# Electron affinity and ionisation energy for sheets that contain selenium

Below are 9 sheets that contain selenium with their electron affinity and ionisation energy. Each value was computed in GPAW at the r2SCAN level. The input structures had been relaxed with PBE+D3(BJ) first.

| crystal | form | electron affinity (eV) | ionisation energy (eV) |
|---|---|---|---|
| W2Se3S | 2 layers | 3.6 | 4.9 |
| MoSe2 | single layer | 3.9 | 5.5 |
| InSe | 2 layers | 4.5 | 5.9 |
| Bi2Te2Se | 2 layers | 4.5 | 5.2 |
| PtSe2 | parallel, Se over a deeper Se | 4.7 | 5.0 |
| HfSeS | single layer | 5.1 | 6.0 |
| SnSe2 | parallel, Se over Se | 5.3 | 6.3 |
| SnSeS | single layer | 5.3 | 6.4 |
| TiSn2Se6 | single layer | 5.8 | 5.8 |

In most cases, where the ionisation energy is higher, the electron affinity is larger. Compare MoSe2 and PtSe2. MoSe2 has the higher ionisation energy, 5.5 eV against 5.0 eV. Its electron affinity, 3.9 eV, is still smaller than the 4.7 eV of PtSe2.